How films with (001) faces compare in work function and mean nearest-neighbour distance

The table below lists the work function and mean nearest-neighbour distance of 6 films with (001) faces, all calculated with PBE in VASP.

| crystal | crystal structure | film | work function (eV) | mean nearest-neighbour distance (Å) |
|---|---|---|---|---|
| In(001) | – | 13 Å, In at the surface | 3.8 | 3.284 |
| TiAl2(001) | I4_1/amd | 6.1 Å | 4.2 | 2.745 |
| Mo(001) | bcc | 6.3 Å | 3.8 | 2.612 |
| Al4Ni3Sn2(001) | – | 12 Å, Sn at the surface | 4.5 | 2.605 |
| Ta2MoC3(001) | – | 13 Å, Mo at the surface | 4.2 | 2.165 |
| FeB(001) | Pnma | 8.0 Å | 4.7 | 1.913 |

There is a clear tendency here for a larger work function to come with a smaller mean nearest-neighbour distance. TiAl2(001) and Mo(001) go against this trend. TiAl2(001) has the larger work function (4.2 eV against 3.8 eV), yet its mean nearest-neighbour distance is larger, at 2.745 Å against 2.612 Å.